The table lists the mean nearest-neighbour distance and minimum direct gap of 9 crystals that contain germanium, which I calculated with r2SCAN in GPAW.

| crystal | structure | mean nearest-neighbour distance (Å) | minimum direct gap (eV) |
|---|---|---|---|
| GeTe | P6_3/mmc | 2.91 | 0.26 |
| GeSnSeS3 | Ima2 | 2.48 | 0.48 |
| SiGe | C2/c | 2.38 | 0.90 |
| Si2Ge | Imm2 | 2.37 | 1.28 |
| Zr3Ge3N8 | C2 | 1.89 | 2.02 |
| TiGeO4 | Pnc2 | 1.87 | 3.18 |
| GeO2 | Fd-3m | 1.72 | 3.43 |
| ZrSi2GeO8 | C2/m | 1.83 | 3.70 |
| GeO2 | P6_422 | 1.74 | 3.90 |

Crystals with a larger minimum direct gap mostly have a smaller mean nearest-neighbour distance. ZrSi2GeO8 and GeO2 (Fd-3m) go against this. ZrSi2GeO8 has the larger minimum direct gap of the two (3.70 eV against 3.43 eV), but its mean nearest-neighbour distance of 1.83 Å is larger than the 1.72 Å of GeO2 (Fd-3m). GeTe has the largest mean nearest-neighbour distance in the table (2.91 Å), and GeO2 (Fd-3m) has the smallest mean nearest-neighbour distance (1.72 Å).